A table of density of states near the Fermi level and work function for films with (10-10) faces

I ran PW91 calculations in SIESTA for 11 films with (10-10) faces, and the table below gives the density of states near the Fermi level and work function that came out of them. Before these calculations, the structures were relaxed with PBEsol.

| crystal | crystal structure | film | DOS within 0.2 eV of the Fermi level (states/eV per atom) | work function (eV) |
|---|---|---|---|---|
| Ti2CN(10-10) | R-3m | 4.3 Å | 0.543 | 3.653 |
| Ru(10-10) | hcp | 7.0 Å | 1.394 | 4.635 |
| VP(10-10) | NiAs type | 5.4 Å | 0.962 | 4.706 |
| TiCrSb2(10-10) | P-3m1 | 10.5 Å | 0.591 | 4.596 |
| NiCu(10-10) | R-3m | 4.3 Å | 1.095 | 4.733 |
| TiGaNi(10-10) | P-62m | 17.4 Å | 0.758 | 3.897 |
| HfN(10-10) | NiAs type | 10.8 Å | 0.362 | 3.132 |
| PdSe(10-10) | NiAs type | 6.6 Å | 0.481 | 5.232 |
| NiPd(10-10) | R-3m | 6.1 Å | 1.507 | 4.850 |
| ScCuSi(10-10) | P-62m | 16.4 Å | 0.273 | 2.828 |
| TaCrC2(10-10) | R-3m | 4.4 Å | 0.441 | 3.893 |

The highest density of states near the Fermi level belongs to NiPd(10-10) and the lowest density of states near the Fermi level belongs to ScCuSi(10-10), with values of 1.507 states/eV per atom and 0.273 states/eV per atom. The work function follows the density of states near the Fermi level fairly well, in the sense that crystals whose density of states near the Fermi level is higher mostly have a larger work function too.

Not every pair fits, though. Ru(10-10) has a density of states near the Fermi level of 1.394 states/eV per atom and PdSe(10-10) one of 0.481 states/eV per atom, so Ru(10-10) is the one with the higher density of states near the Fermi level, and still its work function of 4.635 eV is smaller than the 5.232 eV of PdSe(10-10). The 3 crystals that contain nickel have a mean density of states near the Fermi level of 1.120 states/eV per atom, while the others average 0.631 states/eV per atom.